# A table of crystals of space group P-3m1 with their mean nearest-neighbour distance and elastic constant C33

The values in the table were not taken from experiment but calculated with PET-OMat-S in UPET: they gave the mean nearest-neighbour distance and elastic constant C33 of 9 crystals of space group P-3m1.

| crystal | mean nearest-neighbour distance (Å) | C33 (GPa) |
|---|---|---|
| CoIr2Ru3 | 2.6388 | 566 |
| TaNb2C3 | 2.2344 | 469 |
| Zr4Nb2C3N3 | 2.2809 | 412 |
| Mg2SnS3 | 2.6859 | 121 |
| ZnPb2SeS2 | 2.8365 | 93 |
| MgTl2C2 | 2.3845 | 65 |
| Mg3Bi2 | 2.9995 | 64 |
| Mg2CdBi2 | 3.0539 | 54 |
| Mn3CdTe4 | 2.8901 | 50 |

When the crystals were compared by mean nearest-neighbour distance and by elastic constant C33, a larger mean nearest-neighbour distance was mostly matched by a lower elastic constant C33. For CoIr2Ru3 compared with Zr4Nb2C3N3, the tendency was reversed. The mean nearest-neighbour distance was 2.6388 Å against 2.2809 Å, while the elastic constant C33 was 566 GPa against 412 GPa, so CoIr2Ru3 had the larger mean nearest-neighbour distance and still the higher elastic constant C33. In this set, the elastic constant C33 ranged from 50 GPa for Mn3CdTe4 to 566 GPa for CoIr2Ru3.